Density, band gap and volume per atom for a set of crystals that contain selenium

For this exercise we took 9 crystals that contain selenium and calculated their density, band gap and volume per atom with LDA, using VASP. The results are in the table. The column with the mean atomic mass was taken from the formulas, not from the calculations.

```
crystal  structure  density (g/cm³)  band gap (eV)  volume per atom (Å³)  mean atomic mass (u)
SiSe2         Ibam            3.971           1.38                 25.93                 62.01
SnSe          Pnma            6.516           0.43                 25.19                 98.84
CaSe     rock salt            4.051           1.70                 24.40                 59.52
Sn4SeS3         Pm            5.770           0.56                 23.38                 81.25
SnSe     CsCl type            7.164           0.00                 22.91                 98.84
InSe2       P4/nmm            6.773           0.00                 22.29                 90.92
ZnSe        P4/nmm            5.756           1.30                 20.82                 72.18
As2Se     I4_1/amd            6.133           0.00                 20.65                 76.27
TiSe2    CdI2 type            5.748           0.00                 19.82                 68.60
```

The density alone did not fix the band gap. For example, Sn4SeS3 (5.770 g/cm³) and ZnSe (5.756 g/cm³) were very close in density, but their band gap values, 0.56 eV and 1.30 eV, were clearly apart. As a rule, a higher density went along with a smaller band gap in this table. The rule was a tendency, and it had exceptions. The trend did not hold for every pair. SnSe (Pnma) had the higher density (6.516 g/cm³ against 5.748 g/cm³), yet its band gap (0.43 eV) was larger than that of TiSe2 (0.00 eV).